## Density of states near the Fermi level, mean nearest-neighbour distance and maximum zone-centre phonon frequency without LO shift for crystals of three elements

Calculations with HSE06 in the unnamed code gave the density of states near the Fermi level, mean nearest-neighbour distance and maximum zone-centre phonon frequency without LO shift shown here. The table contains 13 crystals of three elements.

| crystal | structure | DOS within 0.2 eV of the Fermi level (states/eV per atom) | mean nearest-neighbour distance (Å) | max. phonon at Γ, no LO shift (cm⁻¹) |
|---|---|---|---|---|
| TiNbMo2 | F-43m | 0.92 | 2.7491 | 276.74 |
| Nb2Fe3Mo | R-3m | 0.78 | 2.4859 | 319.77 |
| HfMo2N | Cmmm | 0.53 | 2.1354 | 578.51 |
| PdRuO2 | R-3m | 0.42 | 2.0015 | 704.50 |
| GaRh5P | P4/mmm | 0.41 | 2.4519 | 355.89 |
| Hf2TiN | Cmmm | 0.39 | 2.1692 | 680.80 |
| NbCu6Mo | P4/mmm | 0.33 | 2.5543 | 248.87 |
| Al2Ni3Cu | P4/mmm | 0.30 | 2.4478 | 361.34 |
| Ta2GaC | R3m | 0.29 | 2.3291 | 685.36 |
| GaAu5P | P4/mmm | 0.28 | 2.6842 | 162.80 |
| Ti2GaC | R-3m | 0.25 | 2.2785 | 669.26 |
| Hf2GaC | R-3m | 0.23 | 2.4339 | 610.14 |
| P2SeO2 | I4/mmm | 0.07 | 2.1714 | 506.83 |

The largest value of the maximum zone-centre phonon frequency without LO shift is 704.50 cm⁻¹, for PdRuO2. The smallest is 162.80 cm⁻¹, for GaAu5P. Crystals with a larger mean nearest-neighbour distance mostly have a lower maximum zone-centre phonon frequency without LO shift. This is a tendency, and exceptions occur.

Ta2GaC and HfMo2N form an exception. The mean nearest-neighbour distance of Ta2GaC is 2.3291 Å, against 2.1354 Å for HfMo2N. The maximum zone-centre phonon frequency without LO shift of Ta2GaC is 685.36 cm⁻¹, which is higher than the 578.51 cm⁻¹ of HfMo2N. The mean nearest-neighbour distance is almost equal for GaRh5P (2.4519 Å) and Hf2GaC (2.4339 Å). The maximum zone-centre phonon frequency without LO shift is 355.89 cm⁻¹ for GaRh5P and 610.14 cm⁻¹ for Hf2GaC.